For 11 crystals that contain magnesium, the Debye temperature, Young's modulus and density were calculated at the SevenNet-0 level using SevenNet. The results are collected in the following table.

```
crystal	elastic Debye temperature (K)	Young's modulus (GPa)	density (g/cm³)
Mg6GaSn (P4/mmm)	186	21.2	3.2
MgAg (P3m1)	219	47.3	5.6
MgZn2CdSe4 (Cm)	222	48.3	4.7
Li2MgAg (Pmma)	231	29.6	3.4
MgCdNF (P3m1)	281	53.7	4.5
Mg5Se2S3 (Cm)	319	52.0	2.5
MgHfO3 (C2/m)	336	95.6	6.3
MgZn3CdO5 (Cm)	367	94.4	5.2
MgZn2CdO4 (I-42m)	368	95.1	5.1
MgSiO3 (C2/m)	721	178.7	3.2
Mg2TiSiO6 (R3)	732	214.6	3.7
```

Of all entries, Mg2TiSiO6 has the highest Debye temperature (732 K) and Mg6GaSn the lowest (186 K). As a rule, though not without exception, a crystal with a higher Young's modulus also has a higher Debye temperature. Compare MgAg and Li2MgAg: the Young's modulus is 47.3 GPa for MgAg and 29.6 GPa for Li2MgAg, so MgAg has the higher Young's modulus. Its Debye temperature, however, is lower: 219 K against 231 K. The mean Debye temperature is 505 K over the 5 crystals that contain oxygen and 243 K over the rest.